Table of minimum direct gap, formation energy and effective electron mass for crystals that contain hydrogen

Minimum direct gap, formation energy and effective electron mass were calculated for 16 crystals that contain hydrogen with PBEsol in VASP and are collected below.

| crystal | structure | minimum direct gap (eV) | formation energy (eV/atom) | electron mass (mₑ) |
|---|---|---|---|---|
| KHClF | Ima2 | 5.186 | −1.823 | 0.5 |
| RbKAl2H8 | Cmmm | 2.333 | −0.184 | 0.4 |
| Na2InH4O4F | P4/nmm | 3.184 | −1.510 | 0.5 |
| CaH12Br2O6 | P321 | 4.152 | −1.286 | 0.4 |
| CsPH2O4 | P2_1/m | 5.425 | −1.951 | 0.5 |
| CsNaH2 | R-3m | 2.246 | −0.119 | 0.5 |
| BaHF | half-Heusler | 3.709 | −2.174 | 1.6 |
| CdAgHCO3 | P-6m2 | 2.081 | −0.736 | 0.4 |
| GaHO2 | Pmn2_1 | 3.404 | −1.677 | 0.3 |
| NaMgHBr2 | Pmmm | 3.824 | −1.142 | 0.4 |
| NaP3H2O9 | P-1 | 5.491 | −1.999 | 0.6 |
| Zn2FeH6 | Fm-3m | 2.035 | 0.007 | 0.7 |
| LuYH6O6 | P-6 | 3.707 | −2.029 | 0.5 |
| Na2AsPH8O10 | Pm | 4.325 | −1.507 | 0.7 |
| RbCuH2O2 | C2 | 2.365 | −0.986 | 0.8 |
| LiAgH2 | R-3m | 0.738 | −0.143 | 0.1 |

Where the minimum direct gap is larger, the formation energy is mostly lower. KHClF and BaHF go against the trend. Minimum direct gap: 5.186 eV and 3.709 eV. Formation energy: −1.823 eV/atom and −2.174 eV/atom, so the formation energy of KHClF is higher. Mean formation energy: −1.836 eV/atom for the 3 crystals that contain fluorine, −1.058 eV/atom for the others.